**Work function, surface energy and density of states near the Fermi level for films that contain nitrogen**

Set: 17 films that contain nitrogen. Quantities: work function, surface energy and density of states near the Fermi level. Source: PBE calculations in GPAW.

| crystal | crystal structure | film | work function (eV) | surface energy (J/m²) | DOS within 0.2 eV of the Fermi level (states/eV per atom) |
|---|---|---|---|---|---|
| MgHf2IN3(110) | P4/mmm | 11.2 Å | 4.78 | 0.49 | 0.29 |
| SrN2(001) | I4/mmm | 12.6 Å | 2.91 | 0.52 | 0.57 |
| CoN(110) | zinc blende | 7.5 Å | 5.14 | 1.16 | 0.77 |
| Hf2TiN3(001) | I4/mmm | 6.7 Å | 2.23 | 1.18 | 0.41 |
| HfMoN2(11-20) | P-6m2 | 3.6 Å | 3.16 | 1.42 | 0.65 |
| ZrTi5N6(100) | C2/m | 6.5 Å | 3.02 | 1.45 | 0.38 |
| InN(110) | rock salt | 8.3 Å | 4.53 | 1.46 | 0.26 |
| Zr3CN2(010) | Immm | 4.6 Å | 2.42 | 1.56 | 0.48 |
| TiMoHN(11-20) | R3m | 4.4 Å | 3.40 | 2.23 | 0.60 |
| TaWN2(100) | Imm2 | 7.3 Å | 4.52 | 2.29 | 0.49 |
| HfTaN2(11-20) | P-6m2 | 9.1 Å | 4.09 | 2.33 | 0.48 |
| Hf4CN(100) | Cmmm | 15.2 Å | 3.58 | 2.36 | 0.60 |
| ZrTiN(010) | Cmmm | 11.5 Å | 3.32 | 2.43 | 0.91 |
| Zr2TiN3(10-10) | P-3m1 | 11.0 Å | 3.59 | 2.49 | 0.39 |
| HfTi2N3(001) | Immm | 9.3 Å | 3.27 | 2.57 | 0.36 |
| Zr2CN(11-20) | R-3m | 6.6 Å | 3.21 | 2.94 | 0.52 |
| Ti2CN(11-20) | R-3m | 4.5 Å | 3.86 | 3.28 | 0.41 |

The density of states near the Fermi level is highest for ZrTiN(010) and lowest for InN(110). The two values are 0.91 states/eV per atom and 0.26 states/eV per atom. The work function and the density of states near the Fermi level show no clear relation in this table. ZrTiN(010) and HfTi2N3(001) nearly match in work function (3.32 eV, 3.27 eV). In density of states near the Fermi level they are well apart (0.91 states/eV per atom, 0.36 states/eV per atom).